# Minimum direct gaps of crystals of four elements

Using PBEsol in GPAW, we calculated the minimum direct gaps of 15 crystals of four elements, and the results are listed below. The geometries come from an earlier relaxation with PBE. Mean atomic mass needs no calculation of the crystal. It is fixed by the formula.

<table>
<tr><th>crystal</th><th>structure</th><th>minimum direct gap (eV)</th><th>mean atomic mass (u)</th></tr>
<tr><td>Pb3TeSeS</td><td>P3m1</td><td>0.5</td><td>143</td></tr>
<tr><td>Pb6Te2SeS3</td><td>P2/m</td><td>0.3</td><td>139</td></tr>
<tr><td>MgPbSeS</td><td>Pmm2</td><td>0.4</td><td>86</td></tr>
<tr><td>TiCdSbN</td><td>P3m1</td><td>0.8</td><td>74</td></tr>
<tr><td>RbLaAl2As2</td><td>Pm</td><td>0.2</td><td>71</td></tr>
<tr><td>LaLuCu2O4</td><td>C2/m</td><td>2.5</td><td>63</td></tr>
<tr><td>LaTa2AlO8</td><td>P2</td><td>3.7</td><td>55</td></tr>
<tr><td>Sr2ZrHfO6</td><td>P4/mmm</td><td>3.7</td><td>54</td></tr>
<tr><td>KLaSn2O6</td><td>Pmm2</td><td>1.6</td><td>51</td></tr>
<tr><td>ScAlIn2O6</td><td>P-6m2</td><td>2.2</td><td>40</td></tr>
<tr><td>Be2InN2Cl</td><td>P-6m2</td><td>0.8</td><td>33</td></tr>
<tr><td>K3NaCr2O8</td><td>P-3m1</td><td>2.9</td><td>27</td></tr>
<tr><td>AlInN2O8</td><td>C2</td><td>3.3</td><td>25</td></tr>
<tr><td>LiMg6GaO8</td><td>P4/mmm</td><td>2.8</td><td>22</td></tr>
<tr><td>TiSi2CO8</td><td>P3</td><td>3.8</td><td>20</td></tr>
</table>

At the top end of the minimum direct gap range sits TiSi2CO8 with 3.8 eV, and at the bottom end sits RbLaAl2As2 with 0.2 eV. Crystals with a larger minimum direct gap tend to have a lower mean atomic mass, though there are exceptions. Exceptions exist. For LaTa2AlO8, the minimum direct gap is 3.7 eV and the mean atomic mass 55 u, for Be2InN2Cl they are 0.8 eV and 33 u, so the minimum direct gap of LaTa2AlO8 is larger while its mean atomic mass is higher. On average, the minimum direct gap is 2.9 eV for the 9 crystals that contain oxygen, and 0.5 eV for the others.